Longitudinal speed of sound, volume per atom, elastic constant C33 and Debye temperature of crystals of space group I4mm

For 8 crystals of space group I4mm, longitudinal speed of sound, volume per atom, elastic constant C33 and Debye temperature as calculated with EAM using LAMMPS 22 Jul 2025.

```
crystal,longitudinal speed of sound (km/s),volume per atom (Å³),C33 (GPa),elastic Debye temperature (K)
CoNiPt,4.3,12.02,197.92,290.0
CoPdPt,4.7,13.57,276.32,305.9
FeCoPd,4.8,12.62,159.31,310.1
Ta2W2Mo,4.8,16.57,371.85,331.9
CoNiPd,4.9,12.47,191.00,342.1
Fe2CoNi2,5.1,11.23,159.18,375.1
FeCoNi,5.2,11.20,173.78,383.3
CoNiCu,5.3,11.27,207.54,418.6
```

Of all entries, CoNiCu has the highest Debye temperature and CoNiPt the lowest Debye temperature, with 418.6 K and 290.0 K. Debye temperature and longitudinal speed of sound tend to rise together in this table. 5 crystals contain nickel. Their mean Debye temperature is 361.8 K, that of the others 316.0 K.